Calculated density, volume per atom and minimum direct gap for crystals that contain selenium

Let's start with the table. It holds the density, volume per atom and minimum direct gap of 14 crystals that contain selenium, all computed with PBEsol in GPAW 26.7.0.

| crystal | density (g/cm³) | volume per atom (Å³) | minimum direct gap (eV) |
|---|---|---|---|
| Pb2TeSeO6 (Pm) | 7.361 | 16.2 | 2.535 |
| BaZrSeO2 (P4/mmm) | 5.847 | 19.3 | 1.911 |
| KLiNb2Se4 (P-3m1) | 5.729 | 19.8 | 1.340 |
| SiSeS (P1) | 3.256 | 23.6 | 2.586 |
| MgZnSe2 (I-42d) | 4.246 | 24.2 | 1.880 |
| HfTiSe4 (I4_1/amd) | 5.967 | 25.1 | 0.853 |
| Mg2CdSe2S (Cmc2_1) | 3.807 | 25.5 | 2.049 |
| MgPb2Se3 (P-3m1) | 7.290 | 25.7 | 0.390 |
| MgZnCd2Se4 (Cm) | 5.020 | 26.1 | 0.985 |
| GaAgTeSe (Cc) | 5.905 | 27.0 | 0.226 |
| Cd4Se3S (P3m1) | 5.498 | 27.1 | 0.581 |
| Cd4TeSeS2 (Pm) | 5.417 | 27.6 | 0.233 |
| K2Sn2Se5 (C2/c) | 4.430 | 29.6 | 1.143 |
| CdSe4S (Pmn2_1) | 3.924 | 32.5 | 0.692 |

If you scan the minimum direct gap column, the top value belongs to SiSeS with 2.586 eV and the bottom value to GaAgTeSe with 0.226 eV. As a rough pattern, crystals with a larger minimum direct gap tend to have a smaller volume per atom, though not every pair follows it. Not every pair fits. For K2Sn2Se5 the minimum direct gap is 1.143 eV and for MgPb2Se3 it is 0.390 eV, so K2Sn2Se5 is ahead there. Its volume per atom, however, is larger: 29.6 Å³ for K2Sn2Se5, 25.7 Å³ for MgPb2Se3.

One caution: from calculations like these we cannot tell whether all of these crystals can be made, and some of them exist only on paper.